### Density of states near the Fermi level, lattice parameter c and mean nearest-neighbour distance for crystals of space group P4/nmm that contain carbon

7 crystals of space group P4/nmm that contain carbon, density of states near the Fermi level, lattice parameter c and mean nearest-neighbour distance. All values calculated with PBE in VASP.

\begin{tabular}{lrrr}
\hline
crystal & DOS within 0.2 eV of the Fermi level (states/eV per atom) & c (Å) & mean nearest-neighbour distance (Å) \\
\hline
Nb2CN & 0.432 & 8.951 & 2.21 \\
ScHgC2 & 0.412 & 9.888 & 1.84 \\
ScPdC2 & 0.390 & 7.454 & 1.78 \\
Ta2CN & 0.359 & 8.942 & 2.20 \\
ScAuC2 & 0.344 & 7.910 & 1.82 \\
ScAgC2 & 0.219 & 7.940 & 1.81 \\
LiScC2 & 0.219 & 7.732 & 1.77 \\
\hline
\end{tabular}

ScHgC2 has the largest lattice parameter c in the table (9.888 Å), ScPdC2 the smallest (7.454 Å). Lattice parameter c and mean nearest-neighbour distance tend to rise together: where lattice parameter c is larger, mean nearest-neighbour distance is mostly larger. One exception: ScHgC2, with lattice parameter c 9.888 Å, has a mean nearest-neighbour distance of 1.84 Å, while Nb2CN, with lattice parameter c 8.951 Å, has 2.21 Å. So ScHgC2 has the larger lattice parameter c but its mean nearest-neighbour distance is smaller.